Calculation setup: PBEsol, code unnamed. The table gives outward shift of the neighbours, defect formation energy, maximum atomic spin moment and density of states near the Fermi level for 6 germanium vacancies.

| crystal | crystal structure | defect | mean outward shift of neighbours (Å) | defect formation energy (eV) | max. spin moment of an atom (μB) | DOS within 0.4 eV of the Fermi level (states/eV per atom) |
|---|---|---|---|---|---|---|
| NbNiGe2 | P4/nmm | Ge vacancy (4-fold site), cell of 31 atoms | -0.2 | 2.856 | 0.000 | 0.6 |
| HfFeGe | P-62m | Ge vacancy (next to 6 Fe and 3 Hf), cell of 26 atoms | -0.1 | 2.549 | 1.168 | 0.7 |
| CeMn2Ge2 | I4/mmm | Ge vacancy, cell of 24 atoms | -0.1 | 3.498 | 2.397 | 1.7 |
| Fe6Ge2B | P-62m | Ge vacancy, cell of 26 atoms | -0.1 | 2.350 | 2.378 | 0.7 |
| FeGe | P2_13 | Ge vacancy, cell of 31 atoms | 0.0 | 1.687 | 1.802 | 0.9 |
| GaFe3Ge2 | P6/mmm | Ge vacancy, cell of 35 atoms | 0.0 | 2.964 | 1.752 | 0.6 |

There is a positive tendency between maximum atomic spin moment and density of states near the Fermi level. Where the maximum atomic spin moment is larger, the density of states near the Fermi level is mostly higher too. The Ge vacancy in Fe6Ge2B and the Ge vacancy in FeGe do not fit the tendency. The maximum atomic spin moment of the Ge vacancy in Fe6Ge2B is larger (2.378 μB against 1.802 μB), while its density of states near the Fermi level is lower (0.7 states/eV per atom against 0.9 states/eV per atom). With maximum atomic spin moment at 2.397 μB and 2.378 μB, the Ge vacancy in CeMn2Ge2 and the Ge vacancy in Fe6Ge2B are almost equal there, yet their density of states near the Fermi level differs: 1.7 states/eV per atom against 0.7 states/eV per atom.

The defects are neutral, and their energies are for atoms exchanged with the pure elements.